The table below lists formation energy and volume per atom for 9 crystals of three elements. All values were calculated with PBEsol in VASP 6.6.1.

```
crystal,formation energy (eV/atom),volume per atom (Å³)
MnCo3Pt2 (P4/mmm),0.0009,12.13
KBC7 (Amm2),-0.1162,13.04
CoCu5S8 (R-3m),-0.1941,15.63
GaB3P4 (Amm2),-0.2114,13.56
AlGa7Au4 (Amm2),-0.2722,18.64
InAgS2 (Aem2),-0.3930,23.98
Co3IrSi8 (Cmmm),-0.5634,13.15
CoCuO2 (R-3m),-0.9618,9.66
ZnAgF3 (Pnma),-1.7257,12.39
```

Among these crystals, MnCo3Pt2 has the highest formation energy (0.0009 eV/atom) and ZnAgF3 the lowest (-1.7257 eV/atom). The formation energy does not follow the volume per atom in any obvious way here.